### The change in volume per atom and distance to the site's neighbours of bismuth-doped crystals that contain germanium from calculation

All values in the table were calculated with PBEsol in the unnamed plane-wave code and give the change in volume per atom and distance to the site's neighbours of 12 bismuth-doped crystals that contain germanium.

| crystal | crystal structure | defect | change in volume (%) | mean distance to neighbours (Å) |
|---|---|---|---|---|
| Si3GeC2 | Cmc2_1 | Bi-doped, cell of 24 atoms | 2.0 | 2.69 |
| Pt2Ge | P31m | Bi-doped, cell of 54 atoms | 1.7 | 2.76 |
| Si2GeO6 | C2 | Bi-doped, cell of 36 atoms | 3.5 | 2.09 |
| GaIn3GeTe5 | Imm2 | Bi-doped, cell of 30 atoms | 0.1 | 3.00 |
| Ni4SiGe | Pmn2_1 | Bi-doped, cell of 24 atoms | 5.0 | 2.62 |
| Sr3GeO5 | P-43m | Bi-doped, cell of 36 atoms | 3.8 | 2.09 |
| ThGeSe | I4/mmm | Bi-doped, cell of 30 atoms | 1.3 | 3.08 |
| CdGeAs2 | I-42d | Bi-doped, cell of 40 atoms | 2.2 | 2.75 |
| CdGeP2 | I-42d | Bi-doped, cell of 40 atoms | 2.5 | 2.66 |
| SiGe | R-3m | Bi-doped, cell of 28 atoms | 2.3 | 2.67 |
| Si2Ge2SnC | Cm | Bi-doped, cell of 36 atoms | 0.7 | 2.69 |
| Ge4Sn2Te3Se3 | Cm | Bi-doped, cell of 36 atoms | 0.1 | 3.06 |

A larger change in volume per atom mostly goes with a smaller distance to the site's neighbours. Bi-doped Pt2Ge runs against this tendency: its change in volume per atom is larger than that of Bi-doped Si2Ge2SnC (1.7 % vs. 0.7 %), but its distance to the site's neighbours is larger (2.76 Å vs. 2.69 Å). Bi-doped ThGeSe is a further exception: its change in volume per atom is larger than that of Bi-doped GaIn3GeTe5 (1.3 % vs. 0.1 %), yet its distance to the site's neighbours is larger than that of Bi-doped GaIn3GeTe5 (3.08 Å vs. 3.00 Å).